Transverse speed of sound, longitudinal speed of sound, volume per atom and shear modulus of crystals of three elements

The transverse speed of sound, longitudinal speed of sound, volume per atom and shear modulus were calculated for 11 crystals of three elements. The method is Stillinger-Weber. The program is LAMMPS 22 Jul 2025.

\begin{tabular}{lrrrrr}
\hline
crystal & structure & transverse speed of sound (km/s) & longitudinal speed of sound (km/s) & volume per atom (Å³) & shear modulus (GPa) \\
\hline
Cd5HgTe6 & P31m & 1.7 & 3.3 & 33.9 & 19 \\
Hg5Te3Se2 & Cm & 1.4 & 2.9 & 31.4 & 16 \\
Hg5TeSe4 & I-4m2 & 1.4 & 3.0 & 29.2 & 17 \\
Cd2TeS & P3m1 & 2.2 & 3.9 & 29.1 & 26 \\
Zn4Te3Se & Amm2 & 2.2 & 4.2 & 26.9 & 26 \\
Hg2SeS & Cc & 1.6 & 3.3 & 26.6 & 21 \\
Hg7Se3S4 & R3m & 1.6 & 3.4 & 26.4 & 22 \\
Cd6TeS5 & C2 & 2.7 & 4.6 & 26.2 & 36 \\
ZnHg3S4 & P6\_3mc & 1.8 & 3.7 & 23.7 & 22 \\
Zn3TeS2 & I-4m2 & 2.5 & 5.2 & 22.8 & 29 \\
Zn5Cd3S8 & Pm & 2.8 & 5.4 & 21.6 & 36 \\
\hline
\end{tabular}

The volume per atom and the longitudinal speed of sound tend to move in opposite directions. A larger volume per atom mostly goes with a lower longitudinal speed of sound. The tendency does not hold for Cd2TeS and Hg2SeS. The volume per atom of Cd2TeS is larger (29.1 Å³, against 26.6 Å³ for Hg2SeS). Its longitudinal speed of sound is higher (3.9 km/s, against 3.3 km/s).